### Table of longitudinal speed of sound, formation energy, density and Young's modulus for crystals that contain silver

Calculated values of longitudinal speed of sound, formation energy, density and Young's modulus are given below for 21 crystals that contain silver. All were obtained with PET-OMAD-S in UPET.

```
crystal              longitudinal speed of sound (km/s)  formation energy (eV/atom)  density (g/cm³)  Young's modulus (GPa)
AgMo (Cmmm)                                        5.04                       0.470             10.8                  160.7
Zn2GaAgS4 (Pmn2_1)                                 4.92                      -0.671              4.5                   73.2
Cu2AgIr (P3m1)                                     4.52                       0.173             13.1                  171.1
MgSc2AlAg4 (P4/nmm)                                4.34                      -0.327              6.7                   80.5
Mg3Cu2Ag3 (C222)                                   4.21                      -0.095              6.8                   78.5
Ag6RhIr (P-6m2)                                    4.18                       0.338             12.3                  135.8
YTaGa3Ag3 (P-4m2)                                  4.05                      -0.143              9.4                  107.9
AgPt3 (Cu3Au type)                                 4.03                       0.029             18.9                  177.1
Ga2CuAgSe4 (Aem2)                                  3.95                      -0.391              5.6                   56.6
AlAgAu (R3m)                                       3.56                      -0.160             11.2                   67.4
Ag2Sb (R-3m)                                       3.46                       0.152              9.3                   59.0
GaAgSiSe4 (I-4)                                    3.42                      -0.418              5.0                   45.1
GaAgTe2 (I-42d)                                    3.40                      -0.213              6.0                   46.3
Cs2InAgCl6 (Fm-3m)                                 3.40                      -1.438              4.2                   32.3
In3Ag3Te5Se (Cm)                                   3.37                      -0.196              7.5                   57.4
Ag5Br2Cl3 (Immm)                                   3.24                      -0.397              6.3                   25.1
AgAuSn (I4/mmm)                                    3.18                      -0.126             11.9                   58.7
RbAg3Cl4 (Pm-3m)                                   3.17                      -0.667              4.9                   27.7
Ag3Bi (Cu3Au type)                                 3.16                       0.064             11.3                   63.4
K3NaAg8S6 (Cm)                                     3.06                      -0.474              5.1                   26.2
CsRbAg4I6 (Amm2)                                   1.82                      -0.762              5.1                   12.9
```

A higher Young's modulus mostly goes with a higher longitudinal speed of sound. One departure from this is found for AgPt3 compared with Zn2GaAgS4. The Young's modulus is higher for AgPt3 (177.1 GPa against 73.2 GPa), but the longitudinal speed of sound is lower (4.03 km/s against 4.92 km/s). The tendency is also broken by Ag3Bi and GaAgSiSe4: the Young's modulus is higher for Ag3Bi (63.4 GPa) than for GaAgSiSe4 (45.1 GPa), yet the longitudinal speed of sound of Ag3Bi, 3.16 km/s, is lower than the 3.42 km/s found for GaAgSiSe4. The longitudinal speed of sound is highest for AgMo, with 5.04 km/s, and lowest for CsRbAg4I6, with 1.82 km/s.